## Crystals that contain nitrogen and their elastic constant C11 and maximum zone-centre phonon frequency without LO shift

Each row of the table is one of 14 crystals that contain nitrogen. The columns give the elastic constant C11 and maximum zone-centre phonon frequency without LO shift from PBEsol calculations. VASP was used for all of them.

```
crystal    structure  C11 (GPa)  max. phonon at Γ, no LO shift (cm⁻¹)
WN          wurtzite      383.9                                 730.0
HfNbV2N4        P3m1      577.9                                 693.0
Ti2TaC2N       P-3m1      580.0                                 670.9
ZrTiVN3         I4mm      511.3                                 663.1
CrMoN2         P-3m1      635.4                                 650.1
HfNbMo2N4       P3m1      569.6                                 646.0
Ta2VN3         P-6m2      654.3                                 644.2
Hf2TiN3       I4/mmm      528.2                                 633.5
TiWN             R3m      443.4                                 614.7
Nb2SN       P6_3/mmc      179.9                                 541.1
CaMg2AsN      P4/mmm      168.1                                 515.5
KYMgN2         P-4m2      102.2                                 510.2
MgZnNF         P-6m2      183.0                                 430.9
Sr2NCl          R-3m      102.6                                 387.5
```

The highest maximum zone-centre phonon frequency without LO shift in the table is that of WN. The lowest is that of Sr2NCl. The elastic constant C11 and the maximum zone-centre phonon frequency without LO shift tend to go together. A higher elastic constant C11 mostly comes with a higher maximum zone-centre phonon frequency without LO shift. Ta2VN3 and WN do not fit the tendency. Ta2VN3 has a higher elastic constant C11 (654.3 GPa, against 383.9 GPa for WN). Its maximum zone-centre phonon frequency without LO shift is lower all the same (644.2 cm⁻¹, against 730.0 cm⁻¹). The mean maximum zone-centre phonon frequency without LO shift is 485.5 cm⁻¹ for the 3 crystals that contain magnesium. It is 624.9 cm⁻¹ for the others.